Calculations with r2SCAN+rVV10 in the unnamed code yield the volume per atom, minimum direct gap and density of 12 crystals that contain oxygen, which the table collects. The mean atomic mass requires no calculation of the crystal. It follows from the formula alone.

```
crystal        structure  mean atomic mass (u)  volume per atom (Å³)  minimum direct gap (eV)  density (g/cm³)
SrCaTi2O6           Pmm2                  31.9                  11.7                      2.7              4.5
ScAlCu2O4          P-3m1                  32.9                  11.2                      2.4              4.9
Zr2SiGeO8            I-4                  34.3                  10.1                      4.9              5.6
GeO2              C222_1                  34.9                  15.6                      4.2              3.7
Sr2ZrTiO6          Fm-3m                  41.0                  12.9                      2.9              5.3
Sr4TaNbAl2O12     I4/mmm                  43.5                  11.9                      1.1              6.0
BaTiO3              P4mm                  46.6                  12.8                      2.6              6.1
CaZnSn2O4           P4mm                  50.9                  14.8                      2.0              5.7
Sr2ZrHfO6          Fm-3m                  54.1                  14.0                      4.1              6.4
Ba2LaTaO6            R-3                  69.1                  16.0                      4.3              7.2
HfO2            P4_2/mnm                  70.2                  12.5                      4.5              9.3
BaHgO2              R-3m                  92.5                  23.4                      3.0              6.6
```

The density ranges from 3.7 g/cm³ for GeO2 to 9.3 g/cm³ for HfO2. In most cases, where the density is higher, the mean atomic mass is higher too. ScAlCu2O4 and GeO2 depart from this pattern. The density is higher for ScAlCu2O4 (4.9 g/cm³) than for GeO2 (3.7 g/cm³), yet the mean atomic mass of ScAlCu2O4, at 32.9 u, is lower than the 34.9 u found for GeO2. In GeO2 the atoms weigh more on average than in ScAlCu2O4, yet GeO2 is less dense. The reason is the larger volume per atom, 15.6 Å³ as against 11.2 Å³.

The calculations say nothing about whether each of these crystals can be made. Some of them have so far existed only on paper.